## Point defects in crystals that contain oxygen, calculated maximum shift of a host atom, gap between filled and empty levels and outward shift of the neighbours

The table below lists the maximum shift of a host atom, gap between filled and empty levels and outward shift of the neighbours of 8 point defects in crystals that contain oxygen, all calculated with PBEsol in the unnamed plane-wave code.

```
crystal	crystal structure	defect	max. shift of a host atom (Å)	gap between filled and empty levels (eV)	mean outward shift of neighbours (Å)
CuPbAsO4	P-1	Cu-on-Pb antisite, cell of 28 atoms	0.68	0.03	0.04
SiO2	Ima2	Si vacancy, cell of 35 atoms	0.55	0.38	-0.14
Zn2CdO3	Cmc2_1	O vacancy (site 2 of 3), cell of 23 atoms	0.44	0.87	-0.14
Na2Cu2TeO6	C2/m	Na-on-Cu antisite, cell of 33 atoms	0.30	0.15	0.23
Na7Al3O8	P-1	Na vacancy (site 7 of 7), cell of 35 atoms	0.28	0.00	0.19
NaLaZr2O6	Imm2	Na-on-La antisite, cell of 40 atoms	0.28	0.00	0.12
Na3InP2O8	C2/m	Na vacancy (6-fold site), cell of 41 atoms	0.24	0.00	0.09
SrTiO3	P4/mmm	Sr vacancy, +1.5% biaxial strain in the (001) plane, cell of 29 atoms	0.09	0.00	0.07
```

Taking only the 4 crystals that contain sodium gives a mean gap between filled and empty levels of 0.04 eV. The rest of the table gives 0.32 eV. Maximum shift of a host atom and gap between filled and empty levels broadly go together here: a larger maximum shift of a host atom usually comes with a larger gap between filled and empty levels. It does not hold for the Cu-on-Pb antisite in CuPbAsO4 against the O vacancy in Zn2CdO3: maximum shift of a host atom 0.68 Å against 0.44 Å, but gap between filled and empty levels 0.03 eV against 0.87 eV, so the gap between filled and empty levels of the Cu-on-Pb antisite in CuPbAsO4 is smaller.